**Comparing crystals that contain antimony by density, formation energy and net spin moment per atom**

This step of the workflow collects the density, formation energy and net spin moment per atom of 8 crystals that contain antimony, each calculated with PBEsol using Quantum ESPRESSO.

```
crystal     structure  density (g/cm³)  formation energy (eV/atom)  net moment per atom (μB)
Mn2InSb         P-6m2             7.99                       0.064                      1.13
MnNi2Sb      P4_2/mmc             8.84                       0.054                      1.08
MnNi2Sb         Pm-3m             8.84                       0.024                      1.06
LiMn2NiSb2        R3m             6.70                       0.011                      1.41
MnCoSb          I-4m2             8.20                      -0.015                      0.00
LaFe4Sb12        Im-3             8.14                      -0.268                      0.05
BaCrSb2        I4/mmm             6.29                      -0.395                      0.00
MnSbO3       P6_3/mmc             5.82                      -1.329                      0.80
```

Among the crystals, 3 contain nickel. Their mean net spin moment per atom is 1.18 μB, compared with 0.40 μB for the remaining ones. Across most of the table, the crystals with a higher formation energy are also the ones with a larger net spin moment per atom. This does not hold for MnCoSb and MnSbO3. Although MnCoSb has the higher formation energy of the two (-0.015 eV/atom against -1.329 eV/atom), its net spin moment per atom is smaller, at 0.00 μB against 0.80 μB.